# Computed elastic constant C13, maximum zone-centre phonon frequency without LO shift and Young's modulus of crystals of space group R3m

For 7 crystals of space group R3m, the elastic constant C13, maximum zone-centre phonon frequency without LO shift and Young's modulus listed in the table are results of calculations carried out with MACE 0.3.16 at the MACE-MPA-0 level.

```
crystal      C13 (GPa)  max. phonon at Γ, no LO shift (cm⁻¹)  Young's modulus (GPa)
TaNb3C3         189.93                                621.91                  203.8
Mn3GaFe3Si       78.32                                342.79                  193.1
Si7Ge3           40.55                                416.02                  118.2
Al5As4P          53.74                                408.02                   96.4
Ga5SbAs2P2       36.43                                347.93                   84.6
Zn4CdTeS4        33.61                                303.47                   57.6
Ge3Sn2Te4Se      20.11                                171.69                   32.7
```

The data suggest that the elastic constant C13 is generally higher in crystals whose Young's modulus is higher. One departure from the trend concerns Si7Ge3 and Al5As4P. Although the Young's modulus of Si7Ge3 is higher, at 118.2 GPa compared with 96.4 GPa, its elastic constant C13 is lower, 40.55 GPa against 53.74 GPa. Of the crystals in the table, TaNb3C3 has the highest elastic constant C13, at 189.93 GPa, while Ge3Sn2Te4Se has the lowest, at 20.11 GPa.

These calculations leave open whether each of the crystals can be made, and several of them have so far existed only on paper.